Effective electron mass, effective hole mass and mean nearest-neighbour distance for a set of crystals that contain chlorine

Below are effective electron mass, effective hole mass and mean nearest-neighbour distance of 12 crystals that contain chlorine, calculated with r2SCAN+D3(BJ) using VASP.

```
crystal            structure  electron mass (mₑ)  hole mass (mₑ)  mean nearest-neighbour distance (Å)
CsPbCl3     cubic perovskite               0.276            0.21                                 3.05
BiCl                    C2/m               0.210            0.32                                 2.83
Li3AgCl4               Pm-3m               0.345            0.57                                 2.63
LiAgCl2               P4/mmm               0.319            0.63                                 2.69
LiAg3Cl4               Pm-3m               0.300            0.76                                 2.72
ZrNCl                   R-3m               0.807            0.96                                 2.34
LiAgCl2                 R-3m               0.418            1.01                                 2.60
LiCl               rock salt               0.473            1.14                                 2.52
Na2CdCl2F2            P4/mmm               0.496            1.14                                 2.47
Cs2CdCl2F2            P4/mmm               0.483            1.16                                 2.63
K2CdCl2F2             P4/mmm               0.498            1.16                                 2.53
Rb2CdCl2F2            P4/mmm               0.489            1.17                                 2.57
```

Crystals with a larger effective electron mass mostly have a smaller mean nearest-neighbour distance. The trend does not hold for Rb2CdCl2F2 and LiCl. Although the effective electron mass of Rb2CdCl2F2 is larger (0.489 mₑ versus 0.473 mₑ), its mean nearest-neighbour distance is larger (2.57 Å versus 2.52 Å). The effective electron mass changes without a fixed direction along Na2CdCl2F2 0.496 mₑ, K2CdCl2F2 0.498 mₑ, Rb2CdCl2F2 0.489 mₑ, Cs2CdCl2F2 0.483 mₑ, in which a single element moves down its group. Of all entries, ZrNCl has the largest effective electron mass (0.807 mₑ) and BiCl the smallest (0.210 mₑ).